### Calculated surface energy, electron affinity and band gap of films that contain gallium

The surface energy, electron affinity and band gap were calculated for 6 films that contain gallium. The method is PBE+D3(BJ). The program is CP2K 2026.2.

```json
[
  {"crystal": "AlGaBiAs(11-20)", "crystal structure": "R3m", "film": "10.8 Å", "surface energy (J/m²)": 0.556, "electron affinity (eV)": 4.20, "band gap (eV)": 0.2},
  {"crystal": "LiGaO2(110)", "crystal structure": "P4/mmm", "film": "6.4 Å", "surface energy (J/m²)": 0.892, "electron affinity (eV)": 5.21, "band gap (eV)": 0.5},
  {"crystal": "Ga2SiGeO7(010)", "crystal structure": "Cm", "film": "4.1 Å", "surface energy (J/m²)": 1.852, "electron affinity (eV)": 5.52, "band gap (eV)": 0.7},
  {"crystal": "AlGa2In3As3P3(10-10)", "crystal structure": "P31m", "film": "12.3 Å", "surface energy (J/m²)": 0.572, "electron affinity (eV)": 3.79, "band gap (eV)": 1.1},
  {"crystal": "Ga2Se3(010)", "crystal structure": "Cc", "film": "11.7 Å", "surface energy (J/m²)": 0.541, "electron affinity (eV)": 3.97, "band gap (eV)": 1.3},
  {"crystal": "AlGaO3(10-11)", "crystal structure": "R-3", "film": "8.1 Å", "surface energy (J/m²)": 2.098, "electron affinity (eV)": 4.61, "band gap (eV)": 2.6}
]
```

Crystals with a larger electron affinity mostly have a higher surface energy. One exception is AlGaBiAs(11-20). It has a larger electron affinity than AlGa2In3As3P3(10-10) (4.20 eV against 3.79 eV), but a lower surface energy (0.556 J/m² against 0.572 J/m²). The electron affinity is largest for Ga2SiGeO7(010) (5.52 eV) and smallest for AlGa2In3As3P3(10-10) (3.79 eV). The mean electron affinity is 5.11 eV for the crystals that contain oxygen. There are 3 of them. The mean for all other crystals is 3.99 eV.